## Crystals that contain cadmium: minimum direct gaps

We calculated the minimum direct gaps for 8 crystals that contain cadmium using WC in Elk, and the results are gathered in the table. Be aware that the structures were not relaxed with the same method. The relaxation was done earlier with PBEsol. The mean atomic mass column is derived from the formula and is not a computed property.

| crystal | structure | mean atomic mass (u) | minimum direct gap (eV) |
|---|---|---|---|
| Ta2Cd2O7 | Fd-3m | 63.52 | 2.4 |
| CaCd2P2 | P-3m1 | 65.37 | 0.8 |
| CdS | wurtzite | 72.23 | 1.1 |
| MgZnCdSe3 | P3m1 | 73.17 | 0.9 |
| Cd2SeS | P-4m2 | 83.96 | 0.6 |
| Cd2SeS | P6_3mc | 83.96 | 0.6 |
| MgCdTeSe | P3m1 | 85.82 | 0.7 |
| CdSe | wurtzite | 95.69 | 0.5 |

There is a general tendency for a larger minimum direct gap to go with a lower mean atomic mass. Do not expect it to hold for every pair. A case that breaks the pattern is MgCdTeSe. Its minimum direct gap of 0.7 eV is larger than the 0.6 eV of Cd2SeS (P-4m2), and yet its mean atomic mass, at 85.82 u, is higher than the 83.96 u of Cd2SeS (P-4m2).